The table lists the lattice parameter a, formation energy and band gap of 9 crystals of space group P3m1 that contain arsenic, calculated with rSCAN in VASP 6.6.1. Mean atomic masses are taken from the chemical formula, not calculated.

| crystal | a (Å) | mean atomic mass (u) | formation energy (eV/atom) | band gap (eV) |
|---|---|---|---|---|
| Ga3AsN4 | 3.20 | 42.5 | -0.18 | 0.15 |
| Ga2SbAs3 | 4.00 | 81.0 | -0.13 | 0.00 |
| Ga2InAs3 | 4.11 | 79.8 | -0.41 | 0.24 |
| Ga3SbAs2 | 4.12 | 80.1 | -0.35 | 0.00 |
| Al3SbAs2 | 4.13 | 58.8 | -0.48 | 1.04 |
| In3As2P | 4.27 | 87.5 | -0.37 | 0.30 |
| AlInSbAs | 4.33 | 84.6 | -0.35 | 0.30 |
| In3SbAs2 | 4.43 | 102.7 | -0.31 | 0.00 |
| GaIn2Sb2As | 4.44 | 103.0 | -0.26 | 0.00 |

GaIn2Sb2As marks the upper end of the lattice parameter a range with 4.44 Å, and Ga3AsN4 the lower end with 3.20 Å. Crystals with a larger lattice parameter a tend to have a higher mean atomic mass as well. Al3SbAs2 and Ga2SbAs3 do not follow this: Al3SbAs2 has the larger lattice parameter a (4.13 Å against 4.00 Å), but its mean atomic mass is lower (58.8 u against 81.0 u). The mean lattice parameter a is 4.32 Å for the 5 crystals that contain indium and 3.86 Å for all others.